Computed minimum optical phonon frequency, volume per atom and bulk modulus of selected crystals that contain iron

This table gives minimum optical phonon frequency, volume per atom and bulk modulus for 13 crystals that contain iron. None of these values are measured. They come from MEAM calculations carried out in LAMMPS. No calculation was needed for the mean atomic mass, since it follows from the formula.

\begin{tabular}{lrrrrr}
\hline
crystal & structure & min. optical phonon at Γ (cm⁻¹) & volume per atom (Å³) & mean atomic mass (u) & bulk modulus (GPa) \\
\hline
Mn2FeCo9 & P4/mmm & 97.68 & 11.2 & 58 & 196.65 \\
Fe3CoNi8 & C2/m & 128.54 & 11.2 & 58 & 190.32 \\
FeCoNi & P3m1 & 119.09 & 11.3 & 58 & 200.11 \\
FeCoNi & I4mm & 130.35 & 11.3 & 58 & 193.27 \\
Fe2CoNi3 & C2 & 149.07 & 11.4 & 58 & 190.96 \\
Fe3Co2Ni & P4/mmm & 149.20 & 11.6 & 57 & 201.49 \\
Fe4Co3 & R3 & 142.54 & 11.5 & 57 & 207.30 \\
CrFeNi2 & P4mm & 122.11 & 11.5 & 56 & 176.88 \\
Fe7Co & P2/m & 82.07 & 11.7 & 56 & 183.27 \\
MnFe7 & P2/m & 93.69 & 11.8 & 56 & 166.03 \\
MnFe6 & C2/m & 155.29 & 11.8 & 56 & 165.15 \\
MnFe2 & Fmmm & 102.16 & 11.9 & 56 & 161.66 \\
MnFe2 & CdI2 type & 143.49 & 11.9 & 56 & 147.24 \\
\hline
\end{tabular}

The minimum optical phonon frequency ranges from 82.07 cm⁻¹ for Fe7Co to 155.29 cm⁻¹ for MnFe6. Knowing the minimum optical phonon frequency of a crystal in this table tells you little about its mean atomic mass.